# Transverse speed of sound and shear modulus of crystals of four elements

Each row gives one of 11 crystals of four elements, with the transverse speed of sound and shear modulus calculated with MACE-MPA-0 in MACE. Some of these crystals exist only on paper, and calculations of this kind do not show which of them can be made.

```
crystal	structure	transverse speed of sound (km/s)	shear modulus (GPa)
ZrHf3PC3	Pmmm	3.63	136
MnCoPdPt	Pmm2	2.54	78
Al8CoNiIr2	C222	2.84	53
B3SbAsP	P3m1	3.60	64
ZrHfTaN3	P-3m1	2.95	102
Hf6NbVN8	P2/m	3.12	119
Ca2Ti2SO5	Fmm2	3.72	46
Zr2Pt2Si3Ge	Pmm2	2.54	58
HfNbV2N4	P4/mmm	3.45	103
Sc2AlRuO6	R-3	3.68	66
KHf2AlO6	Fm-3m	3.29	66
```

The transverse speed of sound does not follow the shear modulus in any clear way here. The highest shear modulus is found for ZrHf3PC3 and the lowest for Ca2Ti2SO5, with 136 GPa and 46 GPa.